Using CP2K with LDA, the surface energy, ionisation energy and mean nearest-neighbour distance were calculated for 8 films with (001) faces, and the results are collected in the table below.

\begin{tabular}{lrrrrr}
\hline
crystal & crystal structure & film & surface energy (J/m²) & ionisation energy (eV) & mean nearest-neighbour distance (Å) \\
\hline
MgF2(001) & rutile & 4.6 Å & 1.4 & 7.62 & 1.892 \\
Ga2O3(001) & C2/m & 11.4 Å & 1.5 & 7.19 & 1.841 \\
Al2O3(001) & C2/m & 10.9 Å & 1.9 & 6.90 & 1.747 \\
TiO2(001) & I4\_1/amd & 7.3 Å & 1.4 & 6.46 & 1.909 \\
KCl(001) & rock salt & 18.7 Å & 0.2 & 6.43 & 3.039 \\
PbS(001) & rock salt & 14.6 Å & 0.4 & 4.37 & 2.776 \\
ScInN2(001) & I4\_1/amd & 6.8 Å & 1.2 & 4.16 & 2.183 \\
LaAs2(001) & P2\_1/c & 20.3 Å & 1.2 & 3.61 & 2.658 \\
\hline
\end{tabular}

When the crystals are compared, those with a larger mean nearest-neighbour distance usually show a lower ionisation energy, though there may be exceptions. MgF2(001) departs from this tendency: its mean nearest-neighbour distance is larger than that of Al2O3(001) (1.892 Å against 1.747 Å), yet its ionisation energy is higher (7.62 eV against 6.90 eV). Looking at the ionisation energy, the two ends of the range are MgF2(001) with 7.62 eV and LaAs2(001) with 3.61 eV.